Crystals that contain cadmium compared by mean nearest-neighbour distance, band gap and formation energy

For 10 crystals that contain cadmium, the mean nearest-neighbour distance, band gap and formation energy were calculated with HSE06, using VASP. The results are collected in the table that follows. Mean atomic masses follow from the chemical formulas and are therefore not computed quantities.

```
crystal,structure,mean nearest-neighbour distance (Å),mean atomic mass (u),band gap (eV),formation energy (eV/atom)
Cd3SnO,Pm-3m,2.5297,94.4,0.0,-0.120
CdCu2SiTe4,Ama2,2.5889,97.2,1.2,-0.285
In2CdSiAs4,I-42m,2.4703,83.7,1.0,-0.287
CdCuAgSiTe4,I-4,2.6164,102.8,1.2,-0.292
CdCu2SnSe2S2,C2,2.4010,72.5,1.0,-0.507
AlGa2Cd3As3Se3,Cm,2.5003,80.4,1.4,-0.603
Cd4Te3Se,Cm,2.7557,113.9,1.3,-0.614
InCd2AgSe4,I-42m,2.6252,95.4,1.2,-0.657
GaCd2CuS4,I-42m,2.3691,60.8,1.9,-0.710
In2CdO4,spinel,2.1891,58.0,2.5,-1.537
```

Crystals with a higher mean atomic mass tend, on the whole, to have a larger mean nearest-neighbour distance as well. The tendency does not hold everywhere. For CdCu2SiTe4, the mean atomic mass is 97.2 u, above the 95.4 u of InCd2AgSe4, but the mean nearest-neighbour distance of CdCu2SiTe4, 2.5889 Å, is smaller than that of InCd2AgSe4, 2.6252 Å.